**Outward shift of the neighbours and maximum shift of a host atom of point defects in crystals that contain palladium**

For 11 point defects in crystals that contain palladium, the table gives the outward shift of the neighbours and maximum shift of a host atom as calculated with EAM using LAMMPS.

| crystal | crystal structure | defect | mean outward shift of neighbours (Å) | max. shift of a host atom (Å) |
|---|---|---|---|---|
| Fe4Co3Pd | Im-3m | Co-on-Pd antisite, cell of 32 atoms | -0.04 | 0.041 |
| Au3Pd | I4/mmm | Au vacancy (site 1 of 2), cell of 31 atoms | -0.04 | 0.054 |
| Fe6PdPt | P4/mmm | Fe vacancy (site 2 of 2), cell of 31 atoms | -0.02 | 0.115 |
| FeNi2Pd | P4/mmm | Ni-on-Fe antisite, cell of 32 atoms | 0.00 | 0.009 |
| Pd | I4/mmm | Pd vacancy, +1% biaxial strain in the (001) plane, cell of 26 atoms | -0.02 | 0.020 |
| AuPd | R-3m | Pd-on-Au antisite, cell of 32 atoms | -0.01 | 0.013 |
| CoNi9Pd2 | P4/mmm | Ni vacancy (site 2 of 4), cell of 47 atoms | -0.03 | 0.115 |
| Ni2PdPt | Pmmm | Pd-on-Pt antisite, cell of 32 atoms | 0.01 | 0.019 |
| AuPd2 | Immm | Pd-on-Au antisite, cell of 27 atoms | -0.01 | 0.010 |
| Cu2AgPd | P4/mmm | Cu-on-Ag antisite, cell of 32 atoms | -0.05 | 0.057 |
| Au2Pd | I4/mmm | Au vacancy, cell of 26 atoms | -0.03 | 0.035 |

A larger maximum shift of a host atom mostly goes with a smaller outward shift of the neighbours. The Fe vacancy in Fe6PdPt runs against this: its maximum shift of a host atom is larger than that of the Co-on-Pd antisite in Fe4Co3Pd (0.115 Å against 0.041 Å), yet its outward shift of the neighbours is larger (-0.02 Å against -0.04 Å). Crystals that contain nickel, 3 in number, average -0.01 Å in outward shift of the neighbours. The remaining ones average -0.03 Å.